Computed maximum shift of a host atom, defect formation energy and outward shift of the neighbours for a set of silicon vacancies

I calculated the maximum shift of a host atom, defect formation energy and outward shift of the neighbours of 15 silicon vacancies with PBE, using VASP 6.6.1, and the values are collected below.

| crystal | crystal structure | defect | max. shift of a host atom (Å) | defect formation energy (eV) | mean outward shift of neighbours (Å) |
|---|---|---|---|---|---|
| V6PtSi | Pm-3 | Si vacancy, cell of 31 atoms | 0.06 | 4.21 | 0.05 |
| Co3NiSi8 | Pmmm | Si vacancy (next to 4 Co), cell of 23 atoms | 0.12 | 2.20 | −0.09 |
| Ni6SiGe | P4/mmm | Si vacancy, cell of 31 atoms | 0.08 | 3.63 | 0.00 |
| Si3Sn | P-6m2 | Si vacancy (next to 1 Si and 3 Sn), cell of 31 atoms | 0.48 | 1.04 | −0.32 |
| SiSnC2 | P3m1 | Si vacancy (site 1 of 3), cell of 35 atoms | 0.56 | 5.87 | 0.47 |
| Si5Ge2C | Pm | Si vacancy (site 3 of 5), cell of 31 atoms | 0.64 | 1.57 | 0.25 |
| Ni3RuSi8 | Cmmm | Si vacancy (next to 2 Ni, 2 Ru and 6 Si), cell of 23 atoms | 0.10 | 1.14 | −0.01 |
| Hf3TaSi8 | C222 | Si vacancy (next to 4 Hf, 9 Si and 1 Ta), cell of 23 atoms | 0.09 | 2.18 | −0.02 |
| TiPtSi | I-4m2 | Si vacancy, −0.8% biaxial strain in the (001) plane, cell of 23 atoms | 0.06 | 3.76 | 0.06 |
| Ta3Si4Ge2 | C2 | Si vacancy (next to 5 Si and 5 Ta), cell of 26 atoms | 0.12 | 2.09 | −0.02 |
| ZrHfCu2Si4 | P4mm | Si vacancy (site 3 of 3), cell of 31 atoms | 0.05 | 2.22 | 0.03 |
| ZrTaNb2Si8 | C222 | Si vacancy (next to 3 Nb, 9 Si and 2 Zr), cell of 35 atoms | 0.16 | 1.83 | −0.03 |
| VWMo2Si8 | I-4m2 | Si vacancy (next to 3 Mo, 5 Si and 2 W), cell of 23 atoms | 0.13 | 2.87 | −0.01 |
| Si5SnC6 | P31m | Si vacancy (site 1 of 2), cell of 35 atoms | 0.24 | 7.76 | 0.15 |
| HfTiSi4 | Amm2 | Si vacancy (next to 2 Hf, 6 Si and 2 Ti), −2.4% biaxial strain in the (010) plane, cell of 29 atoms | 0.08 | 1.20 | −0.03 |

Crystals with a larger outward shift of the neighbours mostly have a higher defect formation energy as well. An exception to this tendency: the Si vacancy in Si5Ge2C has an outward shift of the neighbours of 0.25 Å, above the −0.01 Å of the Si vacancy in VWMo2Si8, but its defect formation energy (1.57 eV) is lower than that of the Si vacancy in VWMo2Si8 (2.87 eV). The Si vacancy in Ni3RuSi8 and the Si vacancy in Co3NiSi8 are a further exception: the Si vacancy in Ni3RuSi8 has the larger outward shift of the neighbours (−0.01 Å against −0.09 Å), yet its defect formation energy is lower than that of the Si vacancy in Co3NiSi8 (1.14 eV against 2.20 eV). The highest defect formation energy I found is that of the Si vacancy in Si5SnC6 (7.76 eV). The lowest defect formation energy is that of the Si vacancy in Si3Sn (1.04 eV).

The defects are neutral, and their energies refer to atoms exchanged with the pure elements.